Distance to the site's neighbours and maximum gap near the Fermi level of aluminium-doped crystals that contain oxygen

This table collects distance to the site's neighbours and maximum gap near the Fermi level for 8 aluminium-doped crystals that contain oxygen, each calculated with PBE in Quantum ESPRESSO 7.5.

<table>
<tr><th>crystal</th><th>crystal structure</th><th>defect</th><th>mean distance to neighbours (Å)</th><th>max. gap near the Fermi level (eV)</th></tr>
<tr><td>SnPb2O4</td><td>P4_2/mbc</td><td>Al-doped, cell of 28 atoms</td><td>1.984</td><td>2.2</td></tr>
<tr><td>HfGeO4</td><td>Cmmm</td><td>Al-doped, cell of 24 atoms</td><td>1.975</td><td>2.0</td></tr>
<tr><td>ZnGa2O4</td><td>spinel</td><td>Al-doped, cell of 28 atoms</td><td>1.949</td><td>2.5</td></tr>
<tr><td>Si3GeO8</td><td>Cmmm</td><td>Al-doped, cell of 24 atoms</td><td>1.888</td><td>3.6</td></tr>
<tr><td>Y2Si3N4O3</td><td>P-42_1m</td><td>Al-doped, cell of 48 atoms</td><td>1.868</td><td>3.0</td></tr>
<tr><td>Si2N2O</td><td>Cmc2_1</td><td>Al-doped, cell of 30 atoms</td><td>1.827</td><td>4.8</td></tr>
<tr><td>HfTiGe2O8</td><td>I-4m2</td><td>Al-doped, cell of 24 atoms</td><td>1.777</td><td>2.8</td></tr>
<tr><td>SiO2</td><td>C2</td><td>Al-doped, cell of 24 atoms</td><td>1.744</td><td>5.4</td></tr>
</table>

At the top of the range in distance to the site's neighbours stands Al-doped SnPb2O4 with 1.984 Å. At the bottom stands Al-doped SiO2 with 1.744 Å. On the whole, maximum gap near the Fermi level runs against distance to the site's neighbours: where the distance to the site's neighbours is larger, the maximum gap near the Fermi level tends to be smaller. Al-doped Si3GeO8 and Al-doped HfTiGe2O8 go against this: Al-doped Si3GeO8 has the larger distance to the site's neighbours of the two (1.888 Å against 1.777 Å), yet its maximum gap near the Fermi level is larger, 3.6 eV against 2.8 eV. The 4 crystals that contain silicon have a mean distance to the site's neighbours of 1.832 Å, the others one of 1.921 Å.